Crystals that contain oxygen: density and minimum direct gap

Below are 15 crystals that contain oxygen with their density and minimum direct gap. Each value was computed in GPAW 26.7.0 at the PBE level.

| crystal | structure | density (g/cm³) | minimum direct gap (eV) |
|---|---|---|---|
| SiO2 | P4_2/mnm | 4.09 | 4.87 |
| BaHfO2F2 | R3m | 7.17 | 4.61 |
| LaYO3 | P3m1 | 6.02 | 4.43 |
| LuTaO4 | P2/c | 9.11 | 4.35 |
| LiTaO3 | Cmcm | 5.39 | 3.76 |
| KNbO3 | Amm2 | 4.46 | 3.19 |
| HfTiO4 | Pnc2 | 6.92 | 3.12 |
| KCO2 | Pbam | 2.30 | 2.78 |
| Hf3SiO8 | C2/m | 8.25 | 2.70 |
| SrMoSnO6 | P312 | 4.93 | 2.06 |
| SnPbO3 | P4mm | 8.76 | 1.86 |
| CaPbO2 | Pmma | 6.91 | 1.51 |
| CsAgO | I4/mmm | 4.98 | 1.46 |
| MgZn2SnO4 | C2/m | 5.73 | 1.26 |
| Au2O3 | Fdd2 | 10.33 | 1.11 |

No clear trend links the density to the minimum direct gap here. The density spans from 2.30 g/cm³ for KCO2 to 10.33 g/cm³ for Au2O3.